Using SIESTA 5.4.2, we computed the band gap and effective electron mass of 7 crystals that contain phosphorus at the WC level. The results are listed in the table. The crystal structures used in these calculations had been relaxed beforehand with PBEsol. The mean atomic mass listed in the table is not a calculated quantity but follows directly from the chemical formula.

| crystal | structure | band gap (eV) | mean atomic mass (u) | electron mass (mₑ) |
|---|---|---|---|---|
| Mg2PI | R3m | 1.12 | 52 | 0.181 |
| AlInP2 | P3m1 | 1.38 | 51 | 0.349 |
| Lu2VPO8 | I-4m2 | 3.03 | 47 | 1.690 |
| Al3Ga2InP6 | P31m | 1.45 | 43 | 0.296 |
| Cs2PNO6 | Pm | 2.98 | 41 | 1.107 |
| Al4AsP3 | P-43m | 1.12 | 34 | 0.289 |
| AlP | zinc blende | 1.42 | 29 | 0.314 |

In general, the effective electron mass increases with the band gap, so that a larger band gap mostly goes along with a larger effective electron mass. Comparing Al3Ga2InP6 and AlInP2 shows a deviation from this behaviour, since Al3Ga2InP6 combines a larger band gap (1.45 eV against 1.38 eV) with an effective electron mass that is smaller (0.296 mₑ against 0.349 mₑ). The effective electron mass ranges from 0.181 mₑ for Mg2PI to 1.690 mₑ for Lu2VPO8. The 4 crystals that contain aluminium have a mean effective electron mass of 0.312 mₑ, compared with 0.993 mₑ for the remaining crystals.